Screening results: band gap, electron affinity and ionisation energy for films that contain gallium

For this screening we calculated the band gap, electron affinity and ionisation energy of 8 films that contain gallium using rev-vdW-DF2 as implemented in CP2K, and the results are collected in the table. Before these calculations, all structures had been relaxed with PBEsol.

```
crystal           crystal structure    film  band gap (eV)  electron affinity (eV)  ionisation energy (eV)
Ga2SeS2(010)                     Cc   6.6 Å          1.849                     4.1                   5.937
GaInO3(001)                    C2/m  11.8 Å          0.573                     6.2                   6.789
GaInS2(100)                  Pmn2_1   5.7 Å          0.826                     4.7                   5.557
GaCuSe2(110)                  I-42d   4.0 Å          1.786                     3.9                   5.663
Al2Ga3Sb4As(010)                 Cm   4.3 Å          1.211                     3.8                   4.981
AlGaIn3P5(010)                 Imm2   8.1 Å          1.156                     4.3                   5.470
Ga3AlN4(11-20)                 P3m1   4.7 Å          1.385                     4.4                   5.744
Al2GaAs2P(11-20)               P3m1   4.0 Å          1.898                     3.9                   5.776
```

The electron affinity and the band gap pull in opposite directions. A larger electron affinity usually means a smaller band gap. Not every crystal fits, though. Ga2SeS2(010) has an electron affinity of 4.1 eV against 3.8 eV for Al2Ga3Sb4As(010), but its band gap, at 1.849 eV, is larger than the 1.211 eV of Al2Ga3Sb4As(010). Al2GaAs2P(11-20) stands out with the largest band gap in the table (1.898 eV), and GaInO3(001) has the smallest band gap (0.573 eV).